## Mean nearest-neighbour distance, density and formation energy across crystals that contain hafnium

For this table we took 8 crystals that contain hafnium and ran r2SCAN calculations in the unnamed plane-wave code to get their mean nearest-neighbour distance, density and formation energy. The mean atomic mass column came from the formulas, not from the calculations.

| crystal | mean nearest-neighbour distance (Å) | density (g/cm³) | formation energy (eV/atom) | mean atomic mass (u) |
|---|---|---|---|---|
| Hf2SiGeS2 (P-4m2) | 2.6212 | 8.509 | -1.2320 | 86.97 |
| Hf2Ti3MoN6 (Cm) | 2.1233 | 9.090 | -1.6492 | 56.71 |
| HfTiPb2O6 (P4/mmm) | 2.1534 | 9.315 | -2.6113 | 73.68 |
| Zr2Hf4TiIrSi8 (Pm) | 2.5461 | 8.603 | -0.7503 | 85.07 |
| HfPd3 (P6_3/mmc) | 2.7949 | 13.096 | -0.8876 | 124.44 |
| HfRu2PbO6 (P4/mmm) | 2.0959 | 9.678 | -1.3317 | 68.38 |
| HfTiTaN3 (P-3m1) | 2.1822 | 11.751 | -1.6031 | 74.89 |
| HfWO5 (Pmn2_1) | 1.8833 | 7.369 | -2.8122 | 63.19 |

For mean nearest-neighbour distance, the range ran from 1.8833 Å for HfWO5 up to 2.7949 Å for HfPd3. When we lined up mean nearest-neighbour distance against mean atomic mass, the crystals with a larger mean nearest-neighbour distance mostly had a higher mean atomic mass too, though not in every case. Hf2Ti3MoN6 and HfRu2PbO6 were among the cases that broke the trend. With 2.1233 Å, Hf2Ti3MoN6 had a mean nearest-neighbour distance that was larger than the 2.0959 Å of HfRu2PbO6, and still its mean atomic mass of 56.71 u was lower than the 68.38 u of HfRu2PbO6.